### Listing of density and mean nearest-neighbour distance for crystals of four elements

We calculate density and mean nearest-neighbour distance for 16 crystals of four elements with rVV10, using the unnamed code, and list them below. The calculations do not produce the mean atomic mass. The formula determines it.

```
crystal             mean atomic mass (u)  density (g/cm³)  mean nearest-neighbour distance (Å)
In3GeSbSe7 (P3m1)                  90.97              5.7                               2.7920
AgCNO (Cmcm)                       37.47              4.1                               1.4471
Si4Ge4Sn3C3 (R3m)                  56.79              4.9                               2.2484
H3C8N2O2 (P2_1)                    10.61              1.7                               1.2146
GeBiSb3S7 (P3m1)                   72.61              4.9                               2.7513
TaReTeSe3 (P3m1)                  121.95              8.8                               2.6260
WMoP2Cl2 (P-6m2)                   68.77              6.2                               2.5335
HgSnTeSe (Pm)                     131.47              7.4                               2.9472
H4SeCN2 (P2_1/c)                   15.38              2.0                               1.1736
ZnCdC2N4 (P-3m1)                   32.23              4.4                               1.5036
VWSeS3 (P3m1)                      68.32              6.0                               2.4327
TaNiTe2Se2 (P-6m2)                108.80              7.7                               2.6232
HfCuGe2O5 (P3m1)                   51.92              5.8                               2.0348
SnPbTeSe2 (R3m)                   122.29              6.7                               2.9145
Al5InSbN5 (P3m1)                   36.79              4.3                               2.0006
AlGaSbAs (P3m1)                    73.35              4.5                               2.5592
```

Of all entries, H4SeCN2 shows the smallest mean nearest-neighbour distance, 1.1736 Å, and HgSnTeSe the largest mean nearest-neighbour distance, 2.9472 Å. Sorting by mean nearest-neighbour distance roughly sorts by mean atomic mass too: the larger the mean nearest-neighbour distance, the higher the mean atomic mass, on the whole.

Compare In3GeSbSe7 with TaReTeSe3: the mean nearest-neighbour distance of In3GeSbSe7 is larger at 2.7920 Å (against 2.6260 Å), but its mean atomic mass of 90.97 u is lower than the 121.95 u of TaReTeSe3. Compare also GeBiSb3S7 with TaNiTe2Se2: the larger mean nearest-neighbour distance belongs to GeBiSb3S7 at 2.7513 Å, against 2.6232 Å for TaNiTe2Se2, yet GeBiSb3S7 has the lower mean atomic mass, 72.61 u against 108.80 u.